**Density of states near the Fermi level and defect formation energy of boron interstitials**

This section looks at 10 boron interstitials. For each of them, the density of states near the Fermi level and defect formation energy were calculated with r2SCAN, using VASP 6.6.1.

```
crystal    crystal structure                            defect  DOS within 0.4 eV of the Fermi level (states/eV per atom)  defect formation energy (eV)
Ru                       fcc  B interstitial, cell of 37 atoms                                                        1.0                        −0.208
Ti6NO                  P-31c  B interstitial, cell of 65 atoms                                                        0.6                        −0.707
ZrMo2            cubic Laves  B interstitial, cell of 25 atoms                                                        0.6                         1.308
Zr3Ti2Si3           P6_3/mcm  B interstitial, cell of 33 atoms                                                        0.6                        −0.693
Ti6NO2                 P-31m  B interstitial, cell of 28 atoms                                                        0.5                        −0.406
NbVC                    P3m1  B interstitial, cell of 28 atoms                                                        0.5                        −0.712
MoN                 P6_3/mmc  B interstitial, cell of 33 atoms                                                        0.4                         4.946
ThIr2Si2              P4/nmm  B interstitial, cell of 31 atoms                                                        0.4                         1.766
NbB2                  P6/mmm  B interstitial, cell of 25 atoms                                                        0.3                         7.313
Cu2H                    R-3m  B interstitial, cell of 37 atoms                                                        0.2                         2.137
```

- Among these crystals, the density of states near the Fermi level is highest for the B interstitial in Ru (1.0 states/eV per atom) and lowest for the B interstitial in Cu2H (0.2 states/eV per atom).
- As a rough trend, the density of states near the Fermi level is lower for crystals whose defect formation energy is higher.
- The B interstitial in Ru departs from this tendency: its defect formation energy is higher than that of the B interstitial in NbVC (−0.208 eV against −0.712 eV), yet its density of states near the Fermi level is higher (1.0 states/eV per atom against 0.5 states/eV per atom).
- A further exception is the B interstitial in ZrMo2. Its defect formation energy is higher than that of the B interstitial in Ti6NO2 (1.308 eV compared with −0.406 eV), yet its density of states near the Fermi level (0.6 states/eV per atom) is higher than that of the B interstitial in Ti6NO2 (0.5 states/eV per atom).

All defects considered here are neutral. Their energies refer to atoms exchanged with the pure elements.